## Lattice parameter a and density across crystals with the rock-salt structure

This entry collects lattice parameter a and density of 14 crystals with the rock-salt structure. We calculated everything with SevenNet-l3i5, using SevenNet 0.13.0. Mean atomic mass is worked out from the formula, not computed in the runs.

| crystal | a (Å) | mean atomic mass (u) | density (g/cm³) |
|---|---|---|---|
| LiH | 4.008 | 3.97 | 0.8 |
| NaF | 4.698 | 20.99 | 2.7 |
| ScSe | 5.480 | 61.96 | 5.0 |
| LaP | 6.042 | 84.94 | 5.1 |
| TiN | 4.251 | 30.94 | 5.4 |
| YSe | 5.785 | 83.94 | 5.8 |
| BaO | 5.612 | 76.66 | 5.8 |
| ZnSe | 5.375 | 72.18 | 6.2 |
| LaSe | 6.104 | 108.94 | 6.4 |
| CdSe | 5.749 | 95.69 | 6.7 |
| LaO | 5.165 | 77.45 | 7.5 |
| PdSe | 5.329 | 92.70 | 8.1 |
| MoN | 4.357 | 54.98 | 8.8 |
| PtSi | 5.083 | 111.58 | 11.3 |

The lattice parameter a of LaSe is largest in the table at 6.104 Å, while that of LiH is smallest at 4.008 Å. Mean atomic mass and lattice parameter a tend to go up together here: where the mean atomic mass is higher, the lattice parameter a is mostly larger as well. PtSi and YSe don't fit this. The mean atomic mass of PtSi is higher (111.58 u vs. 83.94 u), but its lattice parameter a of 5.083 Å is smaller than the 5.785 Å of YSe.